The following table contains the effective electron mass and mean nearest-neighbour distance of 9 crystals of three elements. All values are calculated, using PBE in VASP 6.6.1.

```json
[
  {"crystal": "Rb4MoSe4", "structure": "P-43m", "electron mass (mₑ)": 0.93, "mean nearest-neighbour distance (Å)": 2.9092},
  {"crystal": "LiNbS3", "structure": "R3c", "electron mass (mₑ)": 0.64, "mean nearest-neighbour distance (Å)": 2.3618},
  {"crystal": "K4AgCl5", "structure": "Immm", "electron mass (mₑ)": 0.56, "mean nearest-neighbour distance (Å)": 3.0294},
  {"crystal": "SiGeO4", "structure": "P2", "electron mass (mₑ)": 0.52, "mean nearest-neighbour distance (Å)": 1.6685},
  {"crystal": "Sr2SeO", "structure": "R-3m", "electron mass (mₑ)": 0.46, "mean nearest-neighbour distance (Å)": 2.8088},
  {"crystal": "TlPbI3", "structure": "Cmcm", "electron mass (mₑ)": 0.37, "mean nearest-neighbour distance (Å)": 3.3086},
  {"crystal": "Al3GaO6", "structure": "R-3", "electron mass (mₑ)": 0.36, "mean nearest-neighbour distance (Å)": 1.8820},
  {"crystal": "Mg2SnSe3", "structure": "Immm", "electron mass (mₑ)": 0.31, "mean nearest-neighbour distance (Å)": 2.7726},
  {"crystal": "NaInBr4", "structure": "R-3m", "electron mass (mₑ)": 0.31, "mean nearest-neighbour distance (Å)": 2.8221}
]
```

The table does not suggest any clear connection between the effective electron mass and the mean nearest-neighbour distance. The mean nearest-neighbour distance ranges from 1.6685 Å for SiGeO4 to 3.3086 Å for TlPbI3.